Computed change in volume per atom and maximum atomic spin moment of antimony-doped crystals

Using PBEsol in VASP, we calculated the change in volume per atom and maximum atomic spin moment of 10 antimony-doped crystals, which the table below summarizes.

| crystal | crystal structure | defect | change in volume (%) | max. spin moment of an atom (μB) |
|---|---|---|---|---|
| Sc2FeSO3 | P-6m2 | Sb-doped, cell of 28 atoms | 1.709 | 3.48 |
| K2PdCl4 | P4/mmm | Sb-doped, cell of 28 atoms | 1.776 | 0.31 |
| ZrTi2Pb3O9 | Pm | Sb-doped, cell of 30 atoms | -0.116 | 0.26 |
| BaTiB2O6 | R-3 | Sb-doped, cell of 40 atoms | 3.226 | 0.26 |
| Mg2TeSe | Pmn2_1 | Sb-doped, cell of 32 atoms | -0.092 | 0.23 |
| NaS | P6_3/mmc | Sb-doped, +1% biaxial strain in the (0001) plane, cell of 32 atoms | 1.577 | 0.23 |
| SiGe2SnO8 | C2 | Sb-doped, cell of 24 atoms | 4.159 | 0.22 |
| Ba2ZnGe2O7 | P-42_1m | Sb-doped, cell of 24 atoms | 1.733 | 0.20 |
| ZrNi4Sn | F-43m | Sb-doped, cell of 24 atoms | 0.158 | 0.11 |
| Al2Se3 | R3 | Sb-doped, cell of 40 atoms | 2.129 | 0.07 |

The maximum atomic spin moment and the change in volume per atom show no clear relation in this set. The largest change in volume per atom in the set belongs to Sb-doped SiGe2SnO8, at 4.159 %, while Sb-doped ZrTi2Pb3O9 has the smallest change in volume per atom, at -0.116 %.